This table contains Poisson's ratio, elastic constant C11, band gap and Young's modulus of 6 crystals that contain aluminium. The values come from r2SCAN calculations run in VASP.

| crystal | Poisson's ratio | C11 (GPa) | band gap (eV) | Young's modulus (GPa) |
|---|---|---|---|---|
| AlBAs2 (P-4m2) | 0.2170 | 193.7 | 1.0 | 166.3 |
| Al3SbP2 (P3m1) | 0.2581 | 139.9 | 0.5 | 109.2 |
| YAl (CsCl type) | 0.2526 | 87.2 | 0.0 | 98.4 |
| Ti3AlC2 (P6_3/mmc) | 0.1769 | 377.5 | 0.0 | 326.3 |
| TaAlFe2 (Heusler) | 0.2254 | 452.1 | 0.7 | 395.1 |
| Al2GaSb3 (P3m1) | 0.2509 | 103.8 | 0.9 | 82.1 |

No clear relation between Poisson's ratio and band gap is seen in this table. YAl and Al2GaSb3 have nearly the same Poisson's ratio (0.2526 and 0.2509) but clearly different band gaps (0.0 eV and 0.9 eV).